Values of defect formation energy and outward shift of the neighbours for 9 point defects in crystals that contain carbon. They were calculated in VASP 6.6.1 with PBE.

| crystal | crystal structure | defect | defect formation energy (eV) | mean outward shift of neighbours (Å) |
|---|---|---|---|---|
| Hf2TiC3 | P-3m1 | Hf vacancy, cell of 23 atoms | 9.08 | 0.08 |
| HfTa4C5 | Immm | Ta vacancy (site 1 of 2), cell of 29 atoms | 4.38 | 0.04 |
| Ta3NbC4 | P-6m2 | Nb vacancy, cell of 31 atoms | 4.18 | 0.04 |
| Ti2InC | P6_3/mmc | C vacancy, cell of 31 atoms | 3.28 | 0.08 |
| Si2Ge3C | P3m1 | Ge vacancy (next to 3 Ge and 1 Si), cell of 23 atoms | 1.46 | -0.32 |
| Si2GeC | P6_3mc | Ge-on-Si antisite (4-fold site), cell of 32 atoms | 0.57 | 0.06 |
| HfTiC2 | R-3m | Ti-on-Hf antisite, cell of 28 atoms | 0.32 | -0.05 |
| ZrHf3CN3 | R3m | Zr-on-Hf antisite (site 3 of 3), cell of 32 atoms | 0.10 | 0.02 |
| Si7C | P-43m | C-on-Si antisite (next to 4 Si), cell of 32 atoms | -0.67 | -0.32 |

- The defect formation energy of the Hf vacancy in Hf2TiC3 is 9.08 eV, the highest here. The defect formation energy of the C-on-Si antisite in Si7C is -0.67 eV, the lowest here.
- Defect formation energy and outward shift of the neighbours tend to rise together. Where the defect formation energy is higher, the outward shift of the neighbours is mostly larger.
- The Ge vacancy in Si2Ge3C goes against this: its defect formation energy is higher than that of the Zr-on-Hf antisite in ZrHf3CN3 (1.46 eV against 0.10 eV), yet its outward shift of the neighbours is smaller (-0.32 Å against 0.02 Å).
- The 3 crystals that contain silicon have a mean defect formation energy of 0.45 eV. The others have a mean defect formation energy of 3.56 eV.

The energies listed assume neutral defects and the pure elements as the source and sink of atoms.